The table lists 10 crystals of two elements together with their effective hole mass, minimum direct gap and effective electron mass. All values were calculated with r2SCAN+rVV10 in VASP 6.6.1. All crystal structures had been optimized with PBE+D3(BJ) before the calculations.

```
crystal	structure	hole mass (mₑ)	minimum direct gap (eV)	electron mass (mₑ)
Ta2Se5	Pmmn	0.86	1.1	0.55
Sc2Se3	R-3m	0.68	2.1	0.55
MoS2	P6_3/mmc	0.67	1.8	0.56
MoS2	R3m	0.64	1.9	0.60
WS2	R3m	0.59	2.1	0.52
AuI	P4_2/ncm	0.52	1.9	0.52
GaS	P6_3mc	0.43	2.1	0.48
HfSe2	CdI2 type	0.40	1.7	0.44
BiI	C2/m	0.35	0.8	0.17
Tl2O	R-3m	0.20	0.7	0.18
```

A tendency appears when we sort by the effective electron mass. As the effective electron mass becomes larger, the effective hole mass mostly becomes larger. An example against the trend is MoS2 (R3m) compared with Ta2Se5. With 0.60 mₑ against 0.55 mₑ, MoS2 (R3m) has the larger effective electron mass. Its effective hole mass, however, is smaller: 0.64 mₑ against 0.86 mₑ. Look at the column for the effective electron mass. Its largest entry, 0.60 mₑ, is that of MoS2 (R3m). Its smallest entry, 0.17 mₑ, is that of BiI.